The 12 crystals that contain barium in the table below are compared by their elastic constant C44, shear modulus, Poisson's ratio and elastic constant C12, which were computed with UPET 0.3.1 at the PET-MAD-S 1.6 level.

```
crystal             C44 (GPa)  shear modulus (GPa)  Poisson's ratio  C12 (GPa)
BaI2 (fluorite)           4.0                  6.5            0.361         13
BaBr2 (fluorite)          7.8                 10.1            0.324         16
BaCu2AsP (I4mm)          34.3                 29.4            0.302         28
BaSrSn6 (Fm-3m)          24.4                 19.2            0.298         32
BaCd2Sb2 (P-3m1)         14.8                 19.6            0.287         22
BaAs (P-6m2)             17.2                 18.1            0.279         38
BaSbH (R3m)              24.3                 15.5            0.262         15
BaSrBrN (R3m)            24.9                 24.4            0.261         26
Ba2TaInO6 (P4/mmm)       76.4                 86.9            0.250         91
Ba2InSbO6 (P4/mmm)       69.8                 80.9            0.246         77
Ba2VInO6 (P4/mmm)        85.0                 89.6            0.241         98
BaHfBiP (R3m)            50.1                 36.7            0.233         19
```

The two ends of the range of Poisson's ratio are BaI2, with the highest Poisson's ratio of 0.361, and BaHfBiP, with the lowest Poisson's ratio of 0.233. The elastic constant C44 and the Poisson's ratio appear to be inversely linked, since a higher elastic constant C44 generally comes with a lower Poisson's ratio in this set. One exception can be seen when comparing BaCu2AsP with BaAs. Although BaCu2AsP has the higher elastic constant C44 (34.3 GPa against 17.2 GPa), its Poisson's ratio of 0.302 is higher than that of BaAs, which is 0.279. Taking only the 3 crystals that contain indium, the mean Poisson's ratio is 0.246, while for the remaining crystals it is 0.290.